Calculated formation energies for crystals that contain indium

We calculate the formation energies of 17 crystals that contain indium with PBEsol in GPAW and collect the values in the table below. We obtain the mean atomic mass from the formula, not from the calculations.

| crystal | structure | mean atomic mass (u) | formation energy (eV/atom) |
|---|---|---|---|
| In3Bi2Sb | Pmm2 | 147.36 | -0.007 |
| InAu2Sb3 | P3m1 | 145.67 | 0.054 |
| InTlAs2 | P4/mmm | 117.26 | 0.110 |
| In6FeMo | C2/m | 105.09 | 0.282 |
| In5Cu3Sn3Sb | Amm2 | 103.55 | 0.022 |
| InGeSbSe4 | I-4m2 | 89.30 | -0.251 |
| AlIn2As3 | P3m1 | 80.23 | -0.260 |
| InFe3 | Cu3Au type | 70.59 | 0.137 |
| ScNbInC | P-6m2 | 66.17 | -0.625 |
| ZnIn4CdO8 | F-43m | 54.65 | -1.531 |
| Li4GaIn2As | R-3m | 50.26 | -0.327 |
| YAlInN3 | P4mm | 45.45 | -0.793 |
| Cs2ScInH6 | Fm-3m | 43.16 | -0.148 |
| InF3 | R-3c | 42.95 | -2.496 |
| YSc4InN6 | C2/m | 38.97 | -1.628 |
| InPO4 | I4_1/amd | 34.96 | -2.008 |
| AlInB2O6 | R-3 | 25.94 | -2.447 |

- The formation energy ranges from -2.496 eV/atom for InF3 to 0.282 eV/atom for In6FeMo.
- A higher formation energy tends to go with a higher mean atomic mass.
- Compare InFe3 with In3Bi2Sb: InFe3 has the higher formation energy (0.137 eV/atom versus -0.007 eV/atom) but the lower mean atomic mass (70.59 u versus 147.36 u).

Whether every one of these crystals can be made remains open, since calculations of this kind do not show it. Some exist only on paper.